We calculated the mean nearest-neighbour distance, Debye temperature, elastic constant C44 and band gap of 15 crystals that contain aluminium at the WC level with SIESTA. The values are listed in the table below.

<table>
<tr><th>crystal</th><th>mean nearest-neighbour distance (Å)</th><th>elastic Debye temperature (K)</th><th>C44 (GPa)</th><th>band gap (eV)</th></tr>
<tr><td>AlGa2 (fluorite)</td><td>2.673</td><td>101.0</td><td>3.23</td><td>0.00</td></tr>
<tr><td>AlAgTe2 (I-42d)</td><td>2.666</td><td>183.2</td><td>20.34</td><td>1.20</td></tr>
<tr><td>AlGaBi2 (P3m1)</td><td>2.760</td><td>188.0</td><td>17.51</td><td>0.00</td></tr>
<tr><td>InAlSb2 (I-42d)</td><td>2.715</td><td>234.3</td><td>32.15</td><td>0.58</td></tr>
<tr><td>AlSb (wurtzite)</td><td>2.678</td><td>281.3</td><td>23.17</td><td>1.02</td></tr>
<tr><td>AlSb (Pa-3)</td><td>2.662</td><td>286.4</td><td>32.33</td><td>0.00</td></tr>
<tr><td>Al2Pt (antifluorite)</td><td>2.574</td><td>288.1</td><td>42.54</td><td>0.00</td></tr>
<tr><td>ZnAlPSe (R3m)</td><td>2.379</td><td>369.4</td><td>32.46</td><td>2.09</td></tr>
<tr><td>Al2NiAg (R-3m)</td><td>2.557</td><td>378.3</td><td>39.84</td><td>0.00</td></tr>
<tr><td>AlAs (zinc blende)</td><td>2.473</td><td>381.7</td><td>51.33</td><td>1.44</td></tr>
<tr><td>Ta2Al3Co (R-3m)</td><td>2.590</td><td>477.3</td><td>121.85</td><td>0.00</td></tr>
<tr><td>TiAl (P4/mmm)</td><td>2.802</td><td>557.6</td><td>120.12</td><td>0.00</td></tr>
<tr><td>Al2S3 (R-3c)</td><td>2.385</td><td>568.9</td><td>53.61</td><td>2.37</td></tr>
<tr><td>AlF3 (ReO3 type)</td><td>1.812</td><td>762.5</td><td>115.32</td><td>7.42</td></tr>
<tr><td>ScAlO3 (R-3)</td><td>1.925</td><td>774.6</td><td>107.54</td><td>4.50</td></tr>
</table>

The values of Debye temperature span the interval between 101.0 K, for AlGa2, and 774.6 K, for ScAlO3. In most cases, a crystal whose Debye temperature is higher also has an elastic constant C44 that is higher. The trend does not hold for ScAlO3 and Ta2Al3Co. The Debye temperature is higher for ScAlO3 (774.6 K) than for Ta2Al3Co (477.3 K), but the elastic constant C44 of ScAlO3, 107.54 GPa, is lower than the 121.85 GPa of Ta2Al3Co.